Below, 15 films with (100) faces that contain oxygen are compared by their band gap, ionisation energy and electron affinity, each calculated with HSE06 as implemented in the unnamed code. The crystal structures had been relaxed beforehand with PBEsol.

| crystal | crystal structure | film | band gap (eV) | ionisation energy (eV) | electron affinity (eV) |
|---|---|---|---|---|---|
| Sr2Ca2Bi2O(100) | Imm2 | 4.8 Å | 0.97 | 2.8 | 1.8 |
| Ca4As2O(100) | I4/mmm | 4.5 Å | 1.46 | 3.4 | 1.9 |
| Sr2SeO3(100) | – | 10 Å, Se at the surface | 2.66 | 5.7 | 3.1 |
| Li2ScInO4(100) | I-4m2 | 10.6 Å | 3.97 | 6.1 | 2.1 |
| Y2O3(100) | C2/m | 18.2 Å | 4.82 | 6.1 | 1.3 |
| Sr2ZrHfO6(100) | I4/m | 5.7 Å | 4.93 | 6.2 | 1.3 |
| Na3VO4(100) | I-42m | 12.5 Å | 3.87 | 6.5 | 2.6 |
| SrCaTi2O6(100) | I-42m | 5.4 Å | 4.92 | 6.6 | 1.7 |
| KLaHf2O6(100) | I-42m | 11.4 Å | 5.27 | 6.9 | 1.6 |
| SrTiO3(100) | I4/mcm | 8.2 Å | 4.02 | 7.2 | 3.2 |
| SiO2(100) | P4_12_12 | 10.1 Å | 3.96 | 8.2 | 4.2 |
| LiGeBO4(100) | I-4 | 4.5 Å | 3.93 | 8.5 | 4.5 |
| PbO2(100) | Pbcn | 10.1 Å | 0.97 | 8.7 | 7.7 |
| NbAlO4(100) | P2_1 | 4.9 Å | 4.53 | 8.7 | 4.2 |
| MgTaNbO6(100) | P-42_1m | 9.5 Å | 4.39 | 9.1 | 4.8 |

Broadly, crystals with a larger electron affinity also tend to have a higher ionisation energy. Still, there are departures from the trend, such as Sr2SeO3(100) and KLaHf2O6(100). Here Sr2SeO3(100) has the larger electron affinity, at 3.1 eV against 1.6 eV, while its ionisation energy is lower, at 5.7 eV against 6.9 eV.

Likewise, the electron affinity of Ca4As2O(100) (1.9 eV) is larger than that of Sr2ZrHfO6(100) (1.3 eV), even though the ionisation energy of Ca4As2O(100) is lower: 3.4 eV against 6.2 eV. The mean electron affinity is 1.8 eV among the 3 crystals that contain calcium and 3.4 eV among the rest.